# Elastic constant C11, elastic constant C12, elastic constant C33 and mean nearest-neighbour distance for a set of crystals of space group I4/mmm that contain copper

Each row is one of 11 crystals of space group I4/mmm that contain copper. The columns give the elastic constant C11, elastic constant C12, elastic constant C33 and mean nearest-neighbour distance. These are calculated values, obtained with MACE-MPA-0 in MACE.

```
crystal  C11 (GPa)  C12 (GPa)  C33 (GPa)  mean nearest-neighbour distance (Å)
Sc2CuO4        329        189      238.2                               2.0211
Co2Cu          291         79      227.4                               2.4610
NiCu2Ru        223        178      226.2                               2.5698
V7Cu           227        126      210.1                               2.5466
NiCu2Pt        209        156      202.8                               2.6121
Al3Cu4          89        113      195.0                               2.5490
CoCu2          260         74      187.5                               2.5044
CuPd3          176        137      185.2                               2.7360
Ti2AlCu        133         85      147.5                               2.7584
Ti2InCu        127         84      140.5                               2.8393
Ce2CuS4        149         29      126.0                               2.5174
```

Among these crystals, the mean nearest-neighbour distance of Ti2InCu is largest, at 2.8393 Å. The mean nearest-neighbour distance of Sc2CuO4 is smallest, at 2.0211 Å. Sorting by mean nearest-neighbour distance roughly reverses the order by elastic constant C11. Crystals with a larger mean nearest-neighbour distance mostly have a lower elastic constant C11. NiCu2Ru is an exception. Its mean nearest-neighbour distance is larger than that of Ce2CuS4 (2.5698 Å against 2.5174 Å). Yet its elastic constant C11 is higher: 223 GPa against 149 GPa. CuPd3 and Al3Cu4 are another exception. CuPd3 has the larger mean nearest-neighbour distance (2.7360 Å against 2.5490 Å), but its elastic constant C11 is higher: 176 GPa against 89 GPa. Compare NiCu2Ru (mean nearest-neighbour distance 2.5698 Å, elastic constant C11 223 GPa) with Al3Cu4 (mean nearest-neighbour distance 2.5490 Å, elastic constant C11 89 GPa). The mean nearest-neighbour distance is close, the elastic constant C11 is clearly different.